**A comparison of longitudinal speed of sound, elastic constant C11, linear thermal expansion coefficient at 300 K and lattice parameter a across crystals of space group P3m1 that contain sulfur**

Calculations with PBEsol in Quantum ESPRESSO 7.5 provide the longitudinal speed of sound, elastic constant C11, linear thermal expansion coefficient at 300 K and lattice parameter a of 7 crystals of space group P3m1 that contain sulfur, which are set out in the table below.

```
crystal,longitudinal speed of sound (km/s),C11 (GPa),linear thermal expansion at 300 K (×10⁻⁶/K),a (Å)
ZnBeS2,6.48,143,6.6,3.594
ZnHgS2,3.94,90,3.9,3.943
ZnCdSeS,4.23,91,5.5,4.011
Cd2HgS3,3.80,90,2.7,4.140
CdHgS2,3.63,84,2.9,4.149
MgCdSeS,4.31,77,3.9,4.173
CdHgSeS,3.39,77,3.4,4.236
```

Looking across the table, the longitudinal speed of sound is mostly higher where the linear thermal expansion coefficient at 300 K is larger, even if this does not hold for every pair of crystals. An exception can be seen in CdHgSeS compared with Cd2HgS3, since CdHgSeS has a larger linear thermal expansion coefficient at 300 K (3.4 ×10⁻⁶/K as opposed to 2.7 ×10⁻⁶/K) but a lower longitudinal speed of sound (3.39 km/s as opposed to 3.80 km/s). The mean linear thermal expansion coefficient at 300 K is 5.3 ×10⁻⁶/K among the 3 crystals that contain zinc and 3.2 ×10⁻⁶/K among those that do not.